This table holds calculated change in volume per atom and distance to the site's neighbours for 10 point defects in crystals that contain nitrogen. The method was PET-MAD-S 1.6, run in UPET 0.3.1.

| crystal | crystal structure | defect | change in volume (%) | mean distance to neighbours (Å) |
|---|---|---|---|---|
| NbW2CN2 | P-6m2 | As-doped, cell of 24 atoms | 5.377 | 2.39 |
| TaW2MoN4 | P-3m1 | Nb-doped, cell of 32 atoms | 0.123 | 2.25 |
| TiVCN | R3m | 14.3% O | 0.706 | 2.21 |
| Hf3CN2 | P-3m1 | P-doped, cell of 24 atoms | 3.667 | 2.43 |
| In2AsN | R3m | 12.5% Sn | 1.311 | 2.27 |
| Ga3PN2 | R3 | Ge-doped, cell of 24 atoms | 0.461 | 2.07 |
| Ti2Nb2CN3 | I4/mmm | Ta-doped, cell of 32 atoms | −0.084 | 2.16 |
| Sc4AlN5 | I4/m | Cd-doped, cell of 30 atoms | 1.122 | 2.33 |
| Sc3GaInN5 | Cm | Y-doped, cell of 30 atoms | 2.217 | 2.32 |
| ScInN2 | Pmm2 | Sn-doped, cell of 24 atoms | −0.073 | 2.24 |

As-doped NbW2CN2 has the largest change in volume per atom in the table, at 5.377 %. Ta-doped Ti2Nb2CN3 has the smallest change in volume per atom, at −0.084 %. Crystals with a larger distance to the site's neighbours tend to have a larger change in volume per atom as well. The rule is not strict. Nb-doped TaW2MoN4 and TiVCN with 14.3% O break the pattern. With 2.25 Å against 2.21 Å, Nb-doped TaW2MoN4 has the larger distance to the site's neighbours. Its change in volume per atom of 0.123 % is smaller than the 0.706 % of TiVCN with 14.3% O. Sn-doped ScInN2 and Ge-doped Ga3PN2 also break the pattern. Sn-doped ScInN2 has the larger distance to the site's neighbours, at 2.24 Å against 2.07 Å. Yet its change in volume per atom is smaller: −0.073 % against 0.461 %. The mean change in volume per atom is 2.417 % for the 4 crystals that contain carbon, and 0.860 % for the rest.